## Table of Debye temperature and bulk modulus for crystals of space group P1

Listed here are Debye temperature and bulk modulus for 12 crystals of space group P1. The values were obtained from calculations with PET-OMAD-S in UPET 0.3.1.

```
crystal       elastic Debye temperature (K)  bulk modulus (GPa)
InAgTeSe                             207.56                  60
ZrHf2Si3N8                           482.13                 150
AlGaIn8As4P6                         277.46                  62
GaAg2BSeS3                           262.21                  70
Cu2Au3Sn                             150.85                 122
Cd4Si2GeSnN8                         461.74                 155
MgZn3Si4N8                           760.60                 193
Ta2NbW3C5                            507.97                 319
Sc3Al2InN6                           725.28                 176
Cu3AgGe2S6                           287.96                  77
Al3Ga2InSb6                          239.65                  49
Y2Sc6AlInN10                         710.02                 182
```

The highest Debye temperature in the table is found for MgZn3Si4N8 (760.60 K), the lowest for Cu2Au3Sn (150.85 K). Crystals with a higher bulk modulus mostly have a higher Debye temperature as well.

One exception is given by Cu2Au3Sn and AlGaIn8As4P6, with values of bulk modulus of 122 GPa and 62 GPa and values of Debye temperature of 150.85 K and 277.46 K. Here the crystal with the higher bulk modulus, Cu2Au3Sn, has the lower Debye temperature. The 5 crystals that contain nitrogen have a mean Debye temperature of 627.95 K, against 276.24 K for the remaining crystals.